# Crystals that contain hafnium, calculated volume per atom, effective electron mass, band gap and formation energy

Calculations with PBE in the unnamed code gave the volume per atom, effective electron mass, band gap and formation energy of 14 crystals that contain hafnium, which are listed here.

| crystal | structure | volume per atom (Å³) | electron mass (mₑ) | band gap (eV) | formation energy (eV/atom) |
|---|---|---|---|---|---|
| La2Hf2O7 | Fd-3m | 14.441 | 2.422 | 4.20 | -3.53 |
| ZrHfO4 | P2_1 | 11.922 | 1.521 | 3.74 | -3.44 |
| Zr2HfTiO8 | Pmm2 | 11.170 | 1.297 | 2.30 | -3.24 |
| La4Zr3HfO14 | R-3m | 14.519 | 1.075 | 4.02 | -3.50 |
| HfSi6C7 | R3m | 11.245 | 1.054 | 1.00 | -0.18 |
| ZrHf3O8 | P-1 | 11.435 | 0.916 | 4.44 | -3.40 |
| Zr3HfO8 | I-42m | 11.508 | 0.847 | 4.16 | -3.39 |
| BaSrHfTiO6 | Pmmm | 13.582 | 0.678 | 2.37 | -3.20 |
| SrHfO3 | I4/mcm | 13.989 | 0.646 | 4.12 | -3.32 |
| HfSi2SnO8 | Cm | 11.443 | 0.489 | 2.79 | -2.45 |
| HfSi5C6 | Pm | 11.384 | 0.448 | 1.22 | -0.14 |
| HfSiGeSnO8 | Cm | 11.979 | 0.408 | 2.28 | -2.22 |
| BaCaHfSnO6 | I-4 | 13.893 | 0.395 | 3.76 | -2.73 |
| HfSiGeSnO8 | Cmm2 | 10.768 | 0.314 | 1.85 | -2.19 |

The band gap is mostly smaller where the formation energy is higher, though not in every case. The tendency does not hold for SrHfO3 and ZrHfO4. The formation energy of SrHfO3 is higher, -3.32 eV/atom against -3.44 eV/atom, but its band gap, 4.12 eV, is larger than that of ZrHfO4, 3.74 eV.

One more deviation occurs between ZrHf3O8 and La4Zr3HfO14. Despite the higher formation energy of ZrHf3O8 (-3.40 eV/atom, compared with -3.50 eV/atom for La4Zr3HfO14), its band gap is larger: 4.44 eV against 4.02 eV. The band gap ranges from 1.00 eV for HfSi6C7 to 4.44 eV for ZrHf3O8.